## Results for crystals of space group P-6m2: elastic constant C11 and band gap

We calculated the elastic constant C11 and band gap of 7 crystals of space group P-6m2 with PBE+D3(BJ), using SIESTA, and collect the results here.

```
crystal    C11 (GPa)  band gap (eV)
Cs3BrCl2          17            4.6
Rb3BrCl2          21            4.4
KSr2AsBr2         46            0.8
KSr2AsCl2         51            0.7
KPb2PCl2          47            0.3
Ga2TeSe           76            0.2
Na6BiSb           46            0.2
```

Of all the crystals listed, Ga2TeSe has the highest elastic constant C11 (76 GPa) and Cs3BrCl2 the lowest (17 GPa). Crystals with a larger band gap mostly have a lower elastic constant C11, though the trend is not strict. Compare KSr2AsCl2 and Na6BiSb. The band gap is larger for KSr2AsCl2 (0.7 eV against 0.2 eV), but the elastic constant C11 of KSr2AsCl2 is higher (51 GPa against 46 GPa), contrary to the trend. Crystals that contain bromine, 3 in this table, average 28 GPa in elastic constant C11, while the others average 55 GPa.